Computed elastic constant C11, minimum optical phonon frequency and bulk modulus for crystals that contain gold

Using PET-OMat-S as implemented in UPET, we computed the elastic constant C11, minimum optical phonon frequency and bulk modulus of 13 crystals that contain gold. The table below summarizes these values.

```json
[
  {"crystal": "Na6InAuS4", "structure": "R-3", "C11 (GPa)": 27, "min. optical phonon at Γ (cm⁻¹)": -68, "bulk modulus (GPa)": 21},
  {"crystal": "CdAuSn2", "structure": "P-3m1", "C11 (GPa)": 58, "min. optical phonon at Γ (cm⁻¹)": 41, "bulk modulus (GPa)": 41},
  {"crystal": "AlAuTe2", "structure": "P3m1", "C11 (GPa)": 59, "min. optical phonon at Γ (cm⁻¹)": 32, "bulk modulus (GPa)": 42},
  {"crystal": "Sr2AgAuSb2", "structure": "P-6m2", "C11 (GPa)": 107, "min. optical phonon at Γ (cm⁻¹)": 28, "bulk modulus (GPa)": 45},
  {"crystal": "PrCdAu", "structure": "P6_3/mmc", "C11 (GPa)": 114, "min. optical phonon at Γ (cm⁻¹)": 34, "bulk modulus (GPa)": 61},
  {"crystal": "Cu5AuSn6", "structure": "P-3m1", "C11 (GPa)": 104, "min. optical phonon at Γ (cm⁻¹)": 40, "bulk modulus (GPa)": 72},
  {"crystal": "SrAuH3", "structure": "cubic perovskite", "C11 (GPa)": 107, "min. optical phonon at Γ (cm⁻¹)": 82, "bulk modulus (GPa)": 73},
  {"crystal": "Al2Au", "structure": "antifluorite", "C11 (GPa)": 80, "min. optical phonon at Γ (cm⁻¹)": 203, "bulk modulus (GPa)": 79},
  {"crystal": "Ni3Au5Sn8", "structure": "P-3m1", "C11 (GPa)": 106, "min. optical phonon at Γ (cm⁻¹)": 27, "bulk modulus (GPa)": 83},
  {"crystal": "AuSbO2", "structure": "R-3m", "C11 (GPa)": 111, "min. optical phonon at Γ (cm⁻¹)": -85, "bulk modulus (GPa)": 93},
  {"crystal": "In2Co2Au", "structure": "P3m1", "C11 (GPa)": 145, "min. optical phonon at Γ (cm⁻¹)": 80, "bulk modulus (GPa)": 99},
  {"crystal": "ScZrGaAu", "structure": "F-43m", "C11 (GPa)": 105, "min. optical phonon at Γ (cm⁻¹)": 58, "bulk modulus (GPa)": 100},
  {"crystal": "FeCo2Au4", "structure": "R-3m", "C11 (GPa)": 182, "min. optical phonon at Γ (cm⁻¹)": 28, "bulk modulus (GPa)": 142}
]
```

No clear connection between the minimum optical phonon frequency and the bulk modulus emerges from these values. The values of the minimum optical phonon frequency span from −85 cm⁻¹, found for AuSbO2, to 203 cm⁻¹, found for Al2Au. A negative entry among the phonon frequencies listed here denotes an imaginary frequency, and its presence shows that the crystal is not stable in the given structure.